Table of calculated Poisson's ratio, formation energy, shear modulus and longitudinal speed of sound for crystals of four elements

Listed below are 9 crystals of four elements together with their Poisson's ratio, formation energy, shear modulus and longitudinal speed of sound. Each value is the result of a PBE calculation performed in VASP.

```
crystal,structure,Poisson's ratio,formation energy (eV/atom),shear modulus (GPa),longitudinal speed of sound (km/s)
MgPbSeS,Pmm2,0.2663,-0.8113,20.59,3.474
CuSbSO,R3m,0.3679,-0.5207,20.43,4.230
CsAlSO,Imma,0.2862,-1.8720,26.45,5.015
AlGa2As2P,Imm2,0.2383,-0.4235,43.27,5.455
AlIn2BO6,R32,0.3307,-1.9924,51.92,6.319
Al3BAs2P2,Pmm2,0.2513,-0.2972,50.49,6.890
Al2InCuO4,P-6m2,0.2725,-2.1099,82.77,6.942
MgZnGeO4,Imma,0.2889,-1.9217,79.92,7.285
Al2Ga2SiO8,C2/m,0.2630,-2.4680,97.24,8.318
```

Across the table, the formation energy tends to decrease as the shear modulus increases, though not in every case. Not every pair follows the trend, however. Al3BAs2P2 has a higher shear modulus than MgPbSeS, with 50.49 GPa compared with 20.59 GPa, but its formation energy of -0.2972 eV/atom is higher than the -0.8113 eV/atom of MgPbSeS. At the two ends of the range in formation energy are Al2Ga2SiO8, with -2.4680 eV/atom, and Al3BAs2P2, with -0.2972 eV/atom.